For 10 crystals that contain phosphorus, the table gives the Poisson's ratio and band gap, as calculated with rVV10 in the unnamed code.

\begin{tabular}{lrrr}
\hline
crystal & structure & Poisson's ratio & band gap (eV) \\
\hline
MnFePBr & Pmm2 & 0.281 & 0.0 \\
AsP3Te6 & Cm & 0.293 & 0.0 \\
P2Te3 & C2/m & 0.246 & 0.0 \\
AsPTe3 & P2/m & 0.259 & 0.0 \\
YInP2 & P4/mmm & 0.282 & 0.0 \\
Ge3As2P & C2/m & 0.225 & 0.2 \\
Cd2AsPSe6 & R3 & 0.291 & 0.7 \\
CdPSe3 & R-3 & 0.282 & 0.9 \\
BP & zinc blende & 0.120 & 1.4 \\
AsPN2F4 & Cm & 0.317 & 3.5 \\
\hline
\end{tabular}

Band gap and Poisson's ratio appear unrelated in these data. The Poisson's ratio is highest for AsPN2F4 (0.317) and lowest for BP (0.120).